Table: band gap and mean nearest-neighbour distance for films that contain phosphorus

For this entry we calculated the band gap and mean nearest-neighbour distance of 18 films that contain phosphorus, using PBEsol as implemented in VASP.

| crystal | crystal structure | film | band gap (eV) | mean nearest-neighbour distance (Å) |
|---|---|---|---|---|
| Ga3As2P(100) | Imm2 | 7.9 Å | 0.96 | 2.3694 |
| Mg3P2(11-20) | P-3m1 | 8.3 Å | 0.90 | 2.5440 |
| CoReP(010) | Pnma | 7.5 Å | 0.00 | 2.2350 |
| Nb6AsP5(010) | Imm2 | 5.0 Å | 0.00 | 2.4478 |
| AlIn4P5(11-20) | R3m | 8.2 Å | 1.31 | 2.4676 |
| Ga3AsP2(010) | Cm | 11.7 Å | 0.94 | 2.3548 |
| Ga3SbP2(10-10) | – | 10 Å, Sb at the surface | 0.00 | 2.3773 |
| AlGa3As2P2(11-20) | R3m | 3.9 Å | 1.71 | 2.3317 |
| RuP2(100) | Pnnm | 10.2 Å | 0.00 | 2.2468 |
| Al4InP5(11-20) | R3m | 7.8 Å | 1.29 | 2.3545 |
| RbTiPBr2(11-20) | P-6m2 | 4.2 Å | 0.61 | 2.5496 |
| In2PN(11-20) | P3m1 | 5.7 Å | 0.58 | 2.2111 |
| Ru2P(111) | antifluorite | 15.8 Å | 0.00 | 2.3637 |
| BP(110) | – | 10 Å, P at the surface | 0.40 | 1.9243 |
| WP(11-20) | WC type | 9.6 Å | 0.00 | 2.4211 |
| In5P3N2(100) | Imm2 | 7.8 Å | 0.86 | 2.2749 |
| Sb2PClO(100) | P4/nmm | 3.9 Å | 0.74 | 2.3786 |
| Li2AgP(0001) | P6_3/mmc | 19.0 Å | 0.00 | 2.4979 |

As far as this table goes, the mean nearest-neighbour distance and the band gap are not related in any obvious way. Ga3SbP2(10-10) and Al4InP5(11-20) have nearly the same mean nearest-neighbour distance, 2.3773 Å and 2.3545 Å, but clearly different values of the band gap, 0.00 eV and 1.29 eV.